Calculated Young's modulus and lattice thermal conductivity at 300 K of crystals of space group P-43m

I calculated the Young's modulus and lattice thermal conductivity at 300 K of 7 crystals of space group P-43m with PET-MAD-S 1.6, using UPET, and collected the results in the table below.

```
crystal   Young's modulus (GPa)  lattice thermal conductivity at 300 K (W/(m K))
GaB3P4                      265                                           106.25
Ga4AsP3                     116                                            41.85
Ga4SbP3                     108                                            34.76
Ga4As3P                     105                                            31.08
Al3InAs4                     89                                            28.17
Ga4SbAs3                     94                                            25.80
Zn4SeS3                      86                                            20.64
```

Of all the crystals here, GaB3P4 has the highest Young's modulus (265 GPa) and Zn4SeS3 the lowest Young's modulus (86 GPa). Most crystals with a higher lattice thermal conductivity at 300 K also come out with a higher Young's modulus.

Against this tendency, the Young's modulus of Al3InAs4 (89 GPa) is lower than that of Ga4SbAs3 (94 GPa), although Al3InAs4 has a higher lattice thermal conductivity at 300 K (28.17 W/(m K) against 25.80 W/(m K)). The mean Young's modulus comes to 148 GPa over the 4 crystals that contain phosphorus, and to 90 GPa over all others.